**Surface energy and band gap of films that contain indium**

The table lists surface energy and band gap for 11 films that contain indium, calculated with PBE in VASP.

```
crystal,crystal structure,film,surface energy (J/m²),band gap (eV)
Al2InSb2As(11-20),P3m1,4.4 Å,0.4,1.5
In2TeC(11-20),R3m,4.0 Å,0.4,1.0
InAg(11-20),WC type,9.7 Å,0.4,0.0
Al3InSb2P2(010),Cm,10.6 Å,0.6,0.9
GaInPt(110),half-Heusler,8.8 Å,0.8,0.0
InBPN(11-20),R3m,5.1 Å,0.9,0.0
La2InCu2(101),P4/mbm,3.5 Å,1.0,0.0
Y3In2N5(11-20),R-3m,3.4 Å,1.4,0.6
InN(110),rock salt,11.7 Å,1.4,0.0
Y2ScInN4(010),Cm,6.8 Å,1.9,0.7
Sc3InN4(010),P2_1/m,6.5 Å,2.1,0.9
```

Separating the table into crystals that contain nitrogen and those that do not gives mean surface energies of 1.5 J/m² for the 5 in the first group and 0.6 J/m² for the rest. The surface energy and the band gap vary largely independently of one another across the table.